This table holds calculated longitudinal speed of sound, elastic constant C12 and elastic constant C13 for 11 crystals that contain mercury. The calculations were done in VASP at the PBEsol level.

```
crystal            longitudinal speed of sound (km/s)  C12 (GPa)  C13 (GPa)
Li2HgI4 (P-42m)                                 1.994       8.79      11.41
LiGaHg2Te4 (I-4)                                2.847      30.08      28.73
ZnHg2Te3 (P3m1)                                 2.998      32.35      29.28
ZnHg2Te2S (P3m1)                                3.134      36.01      33.17
MgHg2SeS2 (I-4m2)                               3.527      36.94      49.62
Hg2Ir (P4/mmm)                                  3.592      37.98     102.80
Zn2HgTeSe2 (P3m1)                               3.548      38.95      35.70
CdHgTeS (P3m1)                                  3.130      40.18      34.19
ZnHgSe2 (P3m1)                                  3.429      43.79      38.92
Hg4TeS3 (P3m1)                                  3.037      45.80      38.64
Be3HgSeS3 (P3m1)                                5.258      47.36      43.69
```

There is a tendency for the longitudinal speed of sound to be higher when the elastic constant C13 is higher. One exception is ZnHgSe2. Its elastic constant C13 is higher than that of Zn2HgTeSe2 (38.92 GPa against 35.70 GPa), and still its longitudinal speed of sound, at 3.429 km/s, is lower than that of Zn2HgTeSe2, at 3.548 km/s. If we separate the 4 crystals that contain selenium from the rest, their mean longitudinal speed of sound is 3.941 km/s, against 2.962 km/s for the rest. The longitudinal speed of sound ranges from 1.994 km/s for Li2HgI4 to 5.258 km/s for Be3HgSeS3.